Calculated distance to the site's neighbours and change in volume per atom of point defects in crystals that contain nitrogen

The table below gives the distance to the site's neighbours and change in volume per atom of 6 point defects in crystals that contain nitrogen. I calculated all values with MACE-MPA-0 in MACE.

| crystal | crystal structure | defect | mean distance to neighbours (Å) | change in volume (%) |
|---|---|---|---|---|
| Nb2CN | Imm2 | 12.5% S | 2.400 | 2.42 |
| Si3Sn3N8 | Pm | Al-doped, cell of 28 atoms | 1.915 | 1.35 |
| GaAlN2 | P3m1 | Sc-doped, cell of 48 atoms | 2.051 | 1.26 |
| CuPN2 | I-42d | Al-doped, cell of 32 atoms | 1.847 | 1.08 |
| AlBN2 | R3m | Ge-doped, cell of 28 atoms | 1.841 | 0.22 |
| Cu2NF | P-4m2 | 25% C | 1.897 | -0.90 |

The distance to the site's neighbours is largest for Nb2CN with 12.5% S and smallest for Ge-doped AlBN2, with values of 2.400 Å and 1.841 Å. A larger change in volume per atom usually goes together with a larger distance to the site's neighbours in this table. Al-doped Si3Sn3N8 does not fit this tendency: its change in volume per atom is larger than that of Sc-doped GaAlN2 (1.35 % against 1.26 %), yet its distance to the site's neighbours is smaller (1.915 Å against 2.051 Å).